**On the density and volume per atom of crystals with the zinc-blende structure**

The density and volume per atom of 9 crystals with the zinc-blende structure were calculated with RPBE by means of the unnamed code. The values are reported in the table below. No calculation enters the mean atomic mass, which is fixed by the formula of each crystal.

```
crystal	density (g/cm³)	volume per atom (Å³)	mean atomic mass (u)
HgSe	7.24	32.07	140
HfN	10.56	15.13	96
SnS	3.47	36.10	75
ZnSe	4.89	24.49	72
GaP	3.90	21.42	50
GaN	5.78	12.03	42
AlN	3.13	10.86	20
SiC	3.12	10.66	20
BN	3.41	6.05	12
```

Among the crystals listed, SnS has the largest volume per atom, at 36.10 Å³, whereas the smallest volume per atom, 6.05 Å³, belongs to BN. The mean atomic mass and the volume per atom are broadly related in the same sense, a higher mean atomic mass usually going with a larger volume per atom. Comparison of HfN with ZnSe shows a departure from this pattern. The mean atomic mass of HfN is higher (96 u compared with 72 u), whereas its volume per atom is smaller (15.13 Å³ compared with 24.49 Å³).